The table lists the gap between filled and empty levels, maximum shift of a host atom and defect formation energy of 13 selenium vacancies, calculated with r2SCAN in VASP.

```json
[
  {"crystal": "Cd4Hg2Se3S3", "crystal structure": "Cm", "defect": "Se vacancy (next to 3 Cd and 1 Hg), cell of 23 atoms", "gap between filled and empty levels (eV)": 1.3, "max. shift of a host atom (Å)": 1.9, "defect formation energy (eV)": 2.1},
  {"crystal": "Ge6TeSe5", "crystal structure": "Cm", "defect": "Se vacancy (site 3 of 3), cell of 35 atoms", "gap between filled and empty levels (eV)": 0.1, "max. shift of a host atom (Å)": 0.6, "defect formation energy (eV)": 2.4},
  {"crystal": "ZnCd3Se4", "crystal structure": "P-43m", "defect": "Se vacancy, cell of 31 atoms", "gap between filled and empty levels (eV)": 1.8, "max. shift of a host atom (Å)": 0.7, "defect formation energy (eV)": 2.8},
  {"crystal": "KPt2Se3", "crystal structure": "R-3m", "defect": "Se vacancy, cell of 23 atoms", "gap between filled and empty levels (eV)": 0.2, "max. shift of a host atom (Å)": 0.5, "defect formation energy (eV)": 2.9},
  {"crystal": "Cd6TeSe5", "crystal structure": "Cm", "defect": "Se vacancy (site 3 of 5), cell of 23 atoms", "gap between filled and empty levels (eV)": 1.2, "max. shift of a host atom (Å)": 1.1, "defect formation energy (eV)": 2.9},
  {"crystal": "Cd4Te2SeS", "crystal structure": "R3m", "defect": "Se vacancy, cell of 31 atoms", "gap between filled and empty levels (eV)": 0.7, "max. shift of a host atom (Å)": 1.0, "defect formation energy (eV)": 3.1},
  {"crystal": "GaInSeS", "crystal structure": "–", "defect": "Se vacancy, sheet, cell of 35 atoms", "gap between filled and empty levels (eV)": 1.0, "max. shift of a host atom (Å)": 0.3, "defect formation energy (eV)": 3.3},
  {"crystal": "Zn2SeS", "crystal structure": "R3m", "defect": "Se vacancy, cell of 27 atoms", "gap between filled and empty levels (eV)": 2.6, "max. shift of a host atom (Å)": 0.6, "defect formation energy (eV)": 3.5},
  {"crystal": "MgZn3CdSe5", "crystal structure": "Imm2", "defect": "Se vacancy (site 2 of 5), cell of 29 atoms", "gap between filled and empty levels (eV)": 1.8, "max. shift of a host atom (Å)": 0.9, "defect formation energy (eV)": 3.9},
  {"crystal": "MgZnSe2", "crystal structure": "P3m1", "defect": "Se vacancy (site 4 of 6), cell of 35 atoms", "gap between filled and empty levels (eV)": 1.7, "max. shift of a host atom (Å)": 0.3, "defect formation energy (eV)": 4.4},
  {"crystal": "MgSe", "crystal structure": "rock salt", "defect": "Se vacancy, cell of 53 atoms", "gap between filled and empty levels (eV)": 1.1, "max. shift of a host atom (Å)": 0.1, "defect formation energy (eV)": 4.5},
  {"crystal": "Sr3Te2Se", "crystal structure": "P-6m2", "defect": "Se vacancy, cell of 23 atoms", "gap between filled and empty levels (eV)": 0.2, "max. shift of a host atom (Å)": 0.0, "defect formation energy (eV)": 5.2},
  {"crystal": "Be4TeSe3", "crystal structure": "P-43m", "defect": "Se vacancy, cell of 31 atoms", "gap between filled and empty levels (eV)": 1.7, "max. shift of a host atom (Å)": 0.1, "defect formation energy (eV)": 5.3}
]
```

Where the defect formation energy is higher, the maximum shift of a host atom is usually smaller. The Se vacancy in MgZn3CdSe5 runs against this: its defect formation energy is higher than that of the Se vacancy in KPt2Se3 (3.9 eV against 2.9 eV), yet its maximum shift of a host atom is larger (0.9 Å against 0.5 Å). A mean maximum shift of a host atom of 1.1 Å holds for the 5 crystals that contain cadmium, and one of 0.3 Å for the others.